**Change in volume per atom and distance to the site's neighbours of point defects in crystals that contain aluminium**

The table lists the change in volume per atom and distance to the site's neighbours of 14 point defects in crystals that contain aluminium, calculated with PET-OMAD-S in UPET.

<table>
<tr><th>crystal</th><th>crystal structure</th><th>defect</th><th>change in volume (%)</th><th>mean distance to neighbours (Å)</th></tr>
<tr><td>Ti3Ta3Al2C4</td><td>P3m1</td><td>11.1% V</td><td>−0.9</td><td>1.994</td></tr>
<tr><td>LaAl2Ru2B</td><td>P4/mmm</td><td>12.5% C</td><td>−0.3</td><td>2.028</td></tr>
<tr><td>Sc4Al2InN7</td><td>R3m</td><td>14.3% O</td><td>−0.2</td><td>2.240</td></tr>
<tr><td>AlGa4AsP4</td><td>R3m</td><td>Zn-doped, cell of 30 atoms</td><td>−0.2</td><td>2.350</td></tr>
<tr><td>AlGa2InP4</td><td>I-42m</td><td>Zn-doped, cell of 32 atoms</td><td>−1.5</td><td>2.361</td></tr>
<tr><td>AlInSbN</td><td>R3m</td><td>14.3% Se</td><td>5.1</td><td>2.411</td></tr>
<tr><td>Ga3AlAs4</td><td>I222</td><td>Zn-doped, +0.5% biaxial strain in the (100) plane, cell of 32 atoms</td><td>−0.2</td><td>2.436</td></tr>
<tr><td>Al5B2P7</td><td>Imm2</td><td>Hg-doped, cell of 28 atoms</td><td>0.7</td><td>2.478</td></tr>
<tr><td>AlGa3AsP3</td><td>Amm2</td><td>In-doped, cell of 32 atoms</td><td>1.4</td><td>2.530</td></tr>
<tr><td>NaAlSi</td><td>P4/nmm</td><td>Ge-doped, cell of 24 atoms</td><td>0.7</td><td>2.570</td></tr>
<tr><td>AlGa2InSb4</td><td>Pmm2</td><td>25% Ge</td><td>−5.0</td><td>2.574</td></tr>
<tr><td>Al2Ga2Se3S3</td><td>P1</td><td>11.1% Cl</td><td>2.1</td><td>2.711</td></tr>
<tr><td>AlIn4Sb4As</td><td>R3m</td><td>Mg-doped, cell of 30 atoms</td><td>−0.2</td><td>2.760</td></tr>
<tr><td>TiAl2</td><td>Cmmm</td><td>Mo-doped, cell of 36 atoms</td><td>−0.6</td><td>2.802</td></tr>
</table>

The distance to the site's neighbours does not follow the change in volume per atom in any clear way here. Of all entries, AlInSbN with 14.3% Se has the largest change in volume per atom (5.1 %) and AlGa2InSb4 with 25% Ge the smallest change in volume per atom (−5.0 %).